**Density and volume per atom of crystals that contain rhodium**

For 7 crystals that contain rhodium, the table gives the density and volume per atom as calculated with PET-OMat-S in UPET. The mean atomic mass needs no calculation, since the formula fixes it.

```
crystal             density (g/cm³)  volume per atom (Å³)  mean atomic mass (u)
GdIn5Rh (P4/mmm)              8.357                23.681                   119
Rh3Mo (P6_3/mmc)             11.776                14.266                   101
RhGe (CsCl type)              9.980                14.603                    88
CoRhRu (P3m1)                11.194                13.001                    88
CuRh (Pmmn)                  10.481                13.186                    83
Mn2CoRhGe2 (P-6m2)            8.658                13.328                    69
K2NaRhF6 (Fm-3m)              3.445                15.332                    32
```

As a rule, where the volume per atom is larger, the density is lower. The tendency does not hold for Rh3Mo and CuRh. With 14.266 Å³ against 13.186 Å³, Rh3Mo has the larger volume per atom, yet its density (11.776 g/cm³) is higher than that of CuRh (10.481 g/cm³). The higher density of Rh3Mo comes from heavier atoms. Its mean atomic mass is 101 u, while CuRh has 83 u, and this outweighs the larger volume per atom of Rh3Mo. The volume per atom ranges from 13.001 Å³ for CoRhRu to 23.681 Å³ for GdIn5Rh.